# A table of elastic constant C33, elastic constant C12, maximum zone-centre phonon frequency without LO shift and lattice parameter a for crystals of space group P4/nmm that contain germanium

Listed in the table are the elastic constant C33, elastic constant C12, maximum zone-centre phonon frequency without LO shift and lattice parameter a of 8 crystals of space group P4/nmm that contain germanium, computed with PET-OMAD-S using the UPET 0.3.1 code.

\begin{tabular}{lrrrr}
\hline
crystal & C33 (GPa) & C12 (GPa) & max. phonon at Γ, no LO shift (cm⁻¹) & a (Å) \\
\hline
LiBe2CdGe & 127.08 & 71.78 & 529.37 & 3.64 \\
LiBe2SiGe & 188.99 & 53.63 & 665.13 & 3.72 \\
PdMoGe & 334.22 & 199.99 & 247.67 & 3.74 \\
LiBe2Ge2 & 187.08 & 57.29 & 629.13 & 3.75 \\
PdWGe & 340.17 & 200.63 & 233.57 & 3.78 \\
TaPdGe & 324.04 & 148.47 & 228.71 & 3.84 \\
HfPdGe & 273.45 & 94.11 & 230.99 & 3.98 \\
CaZn2Ge2 & 132.82 & 54.92 & 259.85 & 4.21 \\
\hline
\end{tabular}

Of all the crystals in the table, PdWGe has the highest elastic constant C12, at 200.63 GPa, and LiBe2SiGe the lowest elastic constant C12, at 53.63 GPa. The elastic constant C33 follows the elastic constant C12 fairly well here. In most pairs of crystals, the one with the higher elastic constant C12 also has the higher elastic constant C33. One exception is worth pointing out: LiBe2CdGe has a higher elastic constant C12 than LiBe2SiGe (71.78 GPa against 53.63 GPa), but its elastic constant C33 is lower, 127.08 GPa compared with 188.99 GPa.